Values of density and volume per atom were calculated for 16 crystals that contain molybdenum using PBE in VASP 6.6.1 and are tabulated here. Unlike the other columns, the mean atomic mass follows from the formula alone.

| crystal | structure | density (g/cm³) | mean atomic mass (u) | volume per atom (Å³) |
|---|---|---|---|---|
| Ta2Mo | cubic Laves | 13.81 | 152.6 | 18.35 |
| IrMo2 | cubic Laves | 13.48 | 128.0 | 15.77 |
| Ru4Mo | P-6m2 | 11.71 | 100.0 | 14.19 |
| MoBi2 | P6/mmm | 11.18 | 171.3 | 25.44 |
| W2MoC4 | Cmmm | 9.14 | 73.1 | 13.28 |
| TiMoGe4 | Cmmm | 7.63 | 72.4 | 15.76 |
| Pr3Mo | Cu3Au type | 7.45 | 129.7 | 28.89 |
| MoP | P4/mmm | 6.70 | 63.5 | 15.73 |
| TiMoTe3 | Cmmm | 6.43 | 105.3 | 27.21 |
| BeMo | zinc blende | 5.49 | 52.5 | 15.88 |
| MoH6 | Pm-3m | 4.96 | 14.6 | 4.88 |
| Sc3Mo | Cu3Au type | 4.57 | 57.7 | 20.97 |
| VMoS4 | P-3m1 | 4.03 | 45.9 | 18.91 |
| Sc5Mo | P6/mmm | 3.81 | 53.5 | 23.30 |
| MoH8 | P6/mmm | 3.17 | 11.6 | 6.05 |
| MoSi7 | P-43m | 2.88 | 36.6 | 21.08 |

At 13.81 g/cm³, the density of Ta2Mo is the highest in the set. The density of MoSi7, 2.88 g/cm³, is the lowest. The density mostly increases along with the mean atomic mass, with some exceptions. The tendency does not hold for Pr3Mo and Ru4Mo. Although Pr3Mo has a higher mean atomic mass (129.7 u against 100.0 u), its density is lower (7.45 g/cm³ against 11.71 g/cm³). With a volume per atom of 28.89 Å³, the atoms of Pr3Mo occupy more space than those of Ru4Mo, which need 14.19 Å³. This outweighs their larger mass and makes Pr3Mo the less dense crystal. The tendency also fails for TiMoTe3 relative to TiMoGe4. The mean atomic mass of TiMoTe3 is higher (105.3 u compared with 72.4 u), whereas its density is lower, with 6.43 g/cm³ compared with 7.63 g/cm³. TiMoTe3 has the heavier atoms of the two and is still less dense than TiMoGe4. Each atom takes up more room (27.21 Å³ against 15.76 Å³), and this accounts for the difference. The mean atomic mass is almost equal for IrMo2 and Pr3Mo, at 128.0 u and 129.7 u. Their density differs clearly, with 13.48 g/cm³ against 7.45 g/cm³.